Table of ionisation energy and electron affinity for films with (100) faces

For 14 films with (100) faces the calculated ionisation energy and electron affinity are given below. The calculations used LDA and were run in VASP. Structural relaxation was done beforehand with PBEsol.

```
crystal	crystal structure	film	ionisation energy (eV)	electron affinity (eV)
Si5Ge(100)	Imm2	5.8 Å, H-capped	4.9	3.6
AlIn2P3(100)	I-4m2	6.1 Å	5.5	5.1
LaAgSO(100)	P4/nmm	8.1 Å	4.3	3.1
Sr2Li2TeC(100)	Pmn2_1	8.2 Å	2.7	2.4
Al4GaAs5(100)	Imm2	6.0 Å	5.5	5.3
Pb5TeSe2S2(100)	I4mm	8.6 Å	4.7	4.0
AlInBAs3(100)	Imm2	3.8 Å	4.7	4.1
SiGeO4(100)	P-42_1m	6.5 Å	8.9	5.9
PbClF(100)	P4/nmm	4.1 Å	7.2	3.6
Si2Ge(100)	C2/m	5.8 Å, H-capped	5.0	3.6
GeO2(100)	rutile	8.9 Å	8.8	6.7
YAl4N5(100)	C2/m	17.4 Å	5.3	5.3
BaCdAsF(100)	P4/nmm	8.8 Å	3.8	2.9
SnO2(100)	rutile	9.5 Å	8.4	6.8
```

There is a tendency for electron affinity and ionisation energy to go up together, with some exceptions. The tendency does not hold for AlInBAs3(100) and PbClF(100). Although AlInBAs3(100) has the larger electron affinity, 4.1 eV compared with 3.6 eV, its ionisation energy of 4.7 eV is lower than the 7.2 eV of PbClF(100). Taking the 4 crystals that contain oxygen separately, their mean electron affinity comes to 5.6 eV, while the others average 4.0 eV.